Crystals that contain antimony: density of states near the Fermi level, degree of spin polarisation near the Fermi level and net spin moment per atom

Calculated values of density of states near the Fermi level, degree of spin polarisation near the Fermi level and net spin moment per atom are given for 11 crystals that contain antimony. The calculations used PBE in SIESTA 5.4.2. All structures were relaxed with PBEsol before these calculations.

```
crystal     structure  DOS within 0.2 eV of the Fermi level (states/eV per atom)  degree of spin polarisation (%)  net moment per atom (μB)
CrSb2            Pnnm                                                       0.56                             75.7                     0.674
FeNiSbCl         P3m1                                                       0.71                              8.3                     0.600
CoNiSb2O6        P4mm                                                       0.46                             13.5                     0.121
VSn2SbO6         Pmm2                                                       0.24                             75.3                     0.074
BaTi2Sb2S      P4/mmm                                                       0.78                             35.8                     0.332
Mn2NiCuSb2        R3m                                                       0.34                              4.8                     1.454
LaFe2SbO6         R32                                                       0.52                             58.1                     0.640
Fe3Ag3Sb2        P4mm                                                       0.49                             26.1                     0.911
FeNiSbI          P3m1                                                       1.05                             52.5                     0.400
FeNiSbBr         P3m1                                                       1.27                             61.3                     0.545
SrVSb2         I4/mmm                                                       0.58                             19.6                     0.167
```

The degree of spin polarisation near the Fermi level does not follow the net spin moment per atom in any clear way here. Values of net spin moment per atom range from 0.074 μB for VSn2SbO6 to 1.454 μB for Mn2NiCuSb2.